Computed density of states near the Fermi level, substitution energy, distance to the site's neighbours and change in volume per atom of point defects in crystals that contain iridium

All values in the table below are results of calculations with HSE06 in the unnamed code. They give the density of states near the Fermi level, substitution energy, distance to the site's neighbours and change in volume per atom of 21 point defects in crystals that contain iridium.

```
crystal        crystal structure                      defect  DOS within 0.4 eV of the Fermi level (states/eV per atom)  substitution energy (eV)  mean distance to neighbours (Å)  change in volume (%)
Ba2IrO4                   I4/mmm  Se-doped, cell of 35 atoms                                                       0.27                       2.6                           2.4320                 4.320
IrO2                    P4_2/mnm   S-doped, cell of 24 atoms                                                       0.35                       2.0                           2.1044                 3.794
AlIr                   CsCl type  Au-doped, cell of 32 atoms                                                       0.21                       2.9                           2.6215                 1.350
VIr                       P4/mmm  Nb-doped, cell of 32 atoms                                                       0.71                      -0.2                           2.7515                 1.215
TiIr3                 Cu3Au type  Hf-doped, cell of 32 atoms                                                       0.53                      -0.1                           2.7579                 0.995
Ir3Mo                   P6_3/mmc  Ag-doped, cell of 24 atoms                                                       0.49                       2.5                           2.7554                 0.800
Ti3In3Ir2                  P-62m  Nb-doped, cell of 24 atoms                                                       0.30                       1.0                           2.9156                 0.401
Ir3W                    P6_3/mmc  Pt-doped, cell of 24 atoms                                                       0.45                       0.5                           2.7409                 0.319
Ir                           fcc  As-doped, cell of 36 atoms                                                       0.71                       1.1                           2.7196                 0.252
VIr3                  Cu3Au type  Pt-doped, cell of 32 atoms                                                       0.37                       0.2                           2.7004                 0.216
LaGa2PtIr                   Cmme  Zn-doped, cell of 30 atoms                                                       0.37                       1.0                           2.5368                 0.199
Ir5Sn7                      I4mm  In-doped, cell of 36 atoms                                                       0.30                       0.4                           2.7775                 0.050
IrSn2                   fluorite  Sb-doped, cell of 24 atoms                                                       0.33                       0.0                           2.7172                 0.006
TaAl4Ir5                  P4/mmm  Nb-doped, cell of 40 atoms                                                       0.15                       0.1                           2.8629                -0.003
Zr2PtIr3Si4                P-4m2  Hf-doped, cell of 30 atoms                                                       0.27                       0.4                           3.0997                -0.125
IrGe4                     P3_121  As-doped, cell of 30 atoms                                                       0.15                      -0.2                           2.5493                -0.134
NbIr                      P4/mmm  Ti-doped, cell of 32 atoms                                                       0.66                      -0.5                           2.7970                -0.228
BaGa6Ir                   P4/mmm   K-doped, cell of 32 atoms                                                       0.33                       1.9                           3.4645                -0.255
BaIn9Ir2                  P6/mmm  Cd-doped, cell of 24 atoms                                                       0.18                       0.1                           3.1506                -0.274
BaIrGe                    P4/nmm  As-doped, cell of 48 atoms                                                       0.46                      -0.5                           2.4393                -0.406
Ti2Al2Cu2PtIr              P-4m2  Si-doped, cell of 32 atoms                                                       0.39                       0.4                           2.6139                -0.501
```

A mean density of states near the Fermi level of 0.25 states/eV per atom is found for the 3 crystals that contain aluminium, and one of 0.40 states/eV per atom for the rest. A relation between the substitution energy and the density of states near the Fermi level is not apparent from these data.

All defects considered are neutral. Their energies are given for exchange of atoms with the pure elements.